The distance to the site's neighbours and change in volume per atom of 10 gallium-doped crystals were calculated with MACE-MPA-0 in MACE, and the results are collected in the following table.

```
crystal    crystal structure                      defect  mean distance to neighbours (Å)  change in volume (%)
CaCN2                   R-3m  Ga-doped, cell of 32 atoms                           1.7276                  2.55
Si3Ge3Sn2               P3m1  Ga-doped, cell of 32 atoms                           2.4951                  0.52
ZrCuSi2               P4/nmm  Ga-doped, cell of 32 atoms                           2.7444                  0.32
AlNi               CsCl type  Ga-doped, cell of 32 atoms                           2.5072                  0.20
Al3Cu2Ru                Pmma  Ga-doped, cell of 24 atoms                           2.7645                  0.19
TiNiO3                   R-3  Ga-doped, cell of 40 atoms                           2.0352                 -0.04
CaHgGeSe3                P-6  Ga-doped, cell of 36 atoms                           2.3324                 -0.36
MgMnTe2                P-4m2  Ga-doped, cell of 32 atoms                           2.7593                 -0.67
MgCdSn2O6                 R3  Ga-doped, cell of 40 atoms                           2.0556                 -1.02
GeSn3O8                 Immm  Ga-doped, cell of 24 atoms                           2.0245                 -2.52
```

Of all the crystals in the table, Ga-doped Al3Cu2Ru has the largest distance to the site's neighbours, 2.7645 Å, and Ga-doped CaCN2 the smallest, 1.7276 Å. No clear connection between the distance to the site's neighbours and the change in volume per atom can be read from these values. If we split the table, the 3 crystals that contain oxygen come to a mean distance to the site's neighbours of 2.0384 Å, and the remaining ones to 2.4758 Å.